## Calculated transverse speed of sound, formation energy, mean nearest-neighbour distance and shear modulus for crystals that contain zinc

The table lists the transverse speed of sound, formation energy, mean nearest-neighbour distance and shear modulus of 9 crystals that contain zinc, calculated with PBEsol in the unnamed code.

```
crystal,structure,transverse speed of sound (km/s),formation energy (eV/atom),mean nearest-neighbour distance (Å),shear modulus (GPa)
ZnCdC2N4,P-3m1,2.3,0.04,1.4901,24.66
ZnBi2O6,Pmn2_1,2.3,-0.88,2.0811,43.06
ZnGeSbP,I2_12_12_1,2.6,-0.03,2.4360,35.16
Zn3HgSe4,Cm,1.9,-0.53,2.4656,23.08
ZnNiSn2,P-3m1,2.2,-0.19,2.5532,39.91
Zn6Se5S,C2/m,2.5,-0.43,2.5673,39.78
ScZnCu,Cmcm,2.7,-0.32,2.5898,43.54
BaZn3Ga,I4mm,1.9,-0.26,2.7645,22.60
ThLa3Zn2,Fmm2,1.6,-0.13,3.0105,19.99
```

For most crystals, the higher the shear modulus, the higher the transverse speed of sound. ZnBi2O6 and ZnGeSbP go against this. ZnBi2O6 has the higher shear modulus (43.06 GPa against 35.16 GPa), yet its transverse speed of sound, 2.3 km/s, is lower than that of ZnGeSbP, 2.6 km/s. ScZnCu has the highest transverse speed of sound in the table (2.7 km/s), and ThLa3Zn2 has the lowest transverse speed of sound (1.6 km/s).